Table of Young's modulus and density for crystals that contain antimony

For 10 crystals that contain antimony, the Young's modulus and density were calculated with PET-OMat-S using UPET. The results are given in the table below.

```
crystal         structure  Young's modulus (GPa)  density (g/cm³)
LiMgSb       half-Heusler                   50.0              3.9
Al2Ga2Sb3As          Amm2                   76.3              4.6
AlSb                 Cmcm                   29.9              5.0
AlGa7Sb8            P-4m2                   73.2              5.1
GaInSbAs              R3m                   66.0              5.2
Zr2Si3Sb             C2/m                  138.6              5.8
V3Al3BiSb2             C2                  187.0              7.2
TaNbSb2As2             Cm                  166.5              8.9
Ta3Mn3Sb2            Pmm2                  150.8             11.7
Ta3Nb3Sb2             R32                  176.6             11.8
```

The density ranged from 3.9 g/cm³ for LiMgSb to 11.8 g/cm³ for Ta3Nb3Sb2. When the crystals were compared pairwise, the one with the higher Young's modulus usually also had the higher density. An exception was Al2Ga2Sb3As, whose Young's modulus of 76.3 GPa exceeded the 66.0 GPa of GaInSbAs, while its density of 4.6 g/cm³ was lower than the 5.2 g/cm³ of GaInSbAs.

These calculations did not establish whether every crystal listed can be synthesised. Some are known only as hypothetical structures.